We calculated the minimum direct gap, effective electron mass and effective hole mass for 14 crystals that contain sulfur, using LDA in GPAW 26.7.0, and collected the results in the table that follows. The crystal structures were relaxed beforehand with PBE, and these calculations start from those structures. We didn't calculate the mean atomic mass. You can read it off the chemical formula.

\begin{tabular}{lrrrr}
\hline
crystal & mean atomic mass (u) & minimum direct gap (eV) & electron mass (mₑ) & hole mass (mₑ) \\
\hline
WSiGeS6 (P2) & 53 & 0.30 & 0.61 & 0.65 \\
ZnBe3Se3S (R3m) & 45 & 2.49 & 0.42 & 0.39 \\
AlInS3 (R-3) & 48 & 1.25 & 0.11 & 0.70 \\
Be3HgS4 (P3m1) & 44 & 0.84 & 0.29 & 0.62 \\
ScCuS2 (I-42d) & 43 & 1.35 & 1.01 & 1.34 \\
MgS (P6\_3mc) & 28 & 3.11 & 0.25 & 0.72 \\
Zn2TeS (P-4m2) & 73 & 0.69 & 0.09 & 0.19 \\
Pb2TeS (Pm) & 144 & 0.52 & 0.58 & 0.16 \\
ZnS (P6\_3mc) & 49 & 1.81 & 0.15 & 0.36 \\
ZrCuAgS3 (Cmcm) & 60 & 0.46 & 0.34 & 0.55 \\
ZnCd4HgS6 (Cm) & 76 & 0.55 & 0.07 & 0.19 \\
HfZnTl2S4 (C2/m) & 98 & 1.24 & 0.68 & 0.56 \\
AlGaIn2S6 (R3) & 52 & 0.60 & 0.08 & 0.64 \\
NaH6SO6F (R3) & 12 & 4.49 & 0.65 & 5.13 \\
\hline
\end{tabular}

Looking across the table, a higher mean atomic mass tends to come with a smaller effective hole mass. The tendency does not hold for every pair. WSiGeS6 has the higher mean atomic mass (53 u against 45 u for ZnBe3Se3S), yet its effective hole mass of 0.65 mₑ is larger than that of ZnBe3Se3S, at 0.39 mₑ. NaH6SO6F comes out with the largest effective hole mass in the table, 5.13 mₑ, while Pb2TeS has the smallest, 0.16 mₑ.